## Computed values of bulk modulus, mean nearest-neighbour distance and Young's modulus for crystals of three elements

Listed below are 18 crystals of three elements with their bulk modulus, mean nearest-neighbour distance and Young's modulus, as computed with r2SCAN in the unnamed code.

```
crystal      structure  bulk modulus (GPa)  mean nearest-neighbour distance (Å)  Young's modulus (GPa)
MgCdTe2          P-3m1                51.6                                 3.00                  34.48
ThIn4C4           I4/m               126.2                                 2.28                 133.94
Ta2NbP3          P-3m1               183.6                                 2.52                 237.41
PdPt3Se8           R-3               111.7                                 2.55                  81.79
Mg2CdO3         P2_1/m               155.8                                 2.13                 224.49
HgCdTe2          P-4m2                40.2                                 2.84                  37.26
Ta5Mo3N8          Amm2               358.8                                 2.19                 491.27
CdRe3Ge2        P6/mmm               197.0                                 2.63                 226.33
ZrHf3N4          P-6m2               272.3                                 2.27                 422.29
Ti3Al2W3           R32               180.9                                 2.57                 188.61
VFeSb     half-Heusler               175.1                                 2.49                 181.78
AlB2Sb3         C222_1                80.8                                 2.36                 141.79
Al3GaO6             R3               250.5                                 1.87                 366.92
GaInN2           P-4m2               164.6                                 2.02                 200.35
CuScO2        P6_3/mmc               149.9                                 1.90                 133.10
Nb2Si2C3        I4/mmm               208.0                                 2.09                 250.99
ThVB4             Cmmm               215.5                                 2.03                 433.77
VRuGe2         Heusler               173.5                                 2.64                  46.17
```

In general, the bulk modulus is higher where the Young's modulus is higher. AlB2Sb3 and VRuGe2 are one exception. AlB2Sb3 has the higher Young's modulus of the two, 141.79 GPa compared with 46.17 GPa, while its bulk modulus, 80.8 GPa, is lower than that of VRuGe2, 173.5 GPa.